## Results for films with (11-20) faces: band gap, electron affinity and ionisation energy

The band gap, electron affinity and ionisation energy reported here for 13 films with (11-20) faces are calculated values. They were obtained with SIESTA, using BLYP. Structural relaxation was carried out with PBEsol before the calculations reported here.

| crystal | crystal structure | film | band gap (eV) | electron affinity (eV) | ionisation energy (eV) |
|---|---|---|---|---|---|
| RhF3(11-20) | R-3c | 4.9 Å | 0.28 | 6.46 | 6.74 |
| Li2NbBiO6(11-20) | R-3 | 5.2 Å | 1.15 | 5.32 | 6.47 |
| Ga3SbAsP(11-20) | P3m1 | 6.1 Å | 0.32 | 4.25 | 4.57 |
| ScInO3(11-20) | R3c | 10.8 Å | 2.15 | 4.09 | 6.24 |
| Y3Al3Se2O7(11-20) | – | 8 Å, Se at the surface | 2.65 | 4.07 | 6.71 |
| GaInAs2(11-20) | P3m1 | 6.2 Å | 0.89 | 4.00 | 4.89 |
| Y3Al3S2O7(11-20) | – | 8 Å, S at the surface | 3.10 | 3.93 | 7.03 |
| GaAlAs2(11-20) | R3m | 16.0 Å | 1.14 | 3.67 | 4.81 |
| MgCdSeS(11-20) | P3m1 | 8.3 Å | 2.55 | 3.49 | 6.04 |
| Al4C3(11-20) | R-3m | 6.7 Å | 1.53 | 2.81 | 4.35 |
| ZnTe(11-20) | wurtzite | 4.3 Å | 3.16 | 2.07 | 5.23 |
| YAlO3(11-20) | – | 8 Å, O at the surface | 4.17 | 2.01 | 6.18 |
| LuYO3(11-20) | P3m1 | 7.2 Å | 2.97 | 1.03 | 3.99 |

The electron affinity ranges from 1.03 eV for LuYO3(11-20) to 6.46 eV for RhF3(11-20). The electron affinities and band gaps in the table are broadly anticorrelated: crystals with a larger electron affinity mostly show a smaller band gap. Counter to this tendency, the band gap of ScInO3(11-20) (2.15 eV) is larger than that of GaAlAs2(11-20) (1.14 eV), even though the electron affinity of ScInO3(11-20) is larger (4.09 eV vs 3.67 eV). An additional case in which the trend is not obeyed is given by Y3Al3Se2O7(11-20) and Al4C3(11-20). Of the two, the larger electron affinity is found for Y3Al3Se2O7(11-20), at 4.07 eV versus 2.81 eV, while the band gap of Y3Al3Se2O7(11-20) is larger, at 2.65 eV versus 1.53 eV.